### The defect formation energy and maximum shift of a host atom of carbon interstitials from calculation

We calculated the defect formation energy and maximum shift of a host atom of 8 carbon interstitials with PET-MAD-S 1.6 in UPET and list the results below.

| crystal | crystal structure | defect | defect formation energy (eV) | max. shift of a host atom (Å) |
|---|---|---|---|---|
| Si3C | P3m1 | C interstitial, cell of 37 atoms | -0.07 | 1.107 |
| TiAl2 | I4_1/amd | C interstitial, cell of 25 atoms | 0.08 | 0.087 |
| Pd | fcc | C interstitial, cell of 28 atoms | 0.58 | 0.052 |
| Ge7C | P3m1 | C interstitial, cell of 33 atoms | 1.21 | 0.740 |
| Li | fcc | C interstitial, cell of 37 atoms | 1.73 | 0.157 |
| AlCu | R-3m | C interstitial, cell of 33 atoms | 1.78 | 0.394 |
| Ta2WMoP4 | Amm2 | C interstitial, cell of 25 atoms | 3.59 | 0.128 |
| TiB2 | P6/mmm | C interstitial, cell of 25 atoms | 5.62 | 0.142 |

Knowing the defect formation energy of a crystal in this set says little about its maximum shift of a host atom. Among these crystals, the defect formation energy is highest for the C interstitial in TiB2 (5.62 eV) and lowest for the C interstitial in Si3C (-0.07 eV).

Energies are for neutral defects, with the pure elements as the source and sink of exchanged atoms.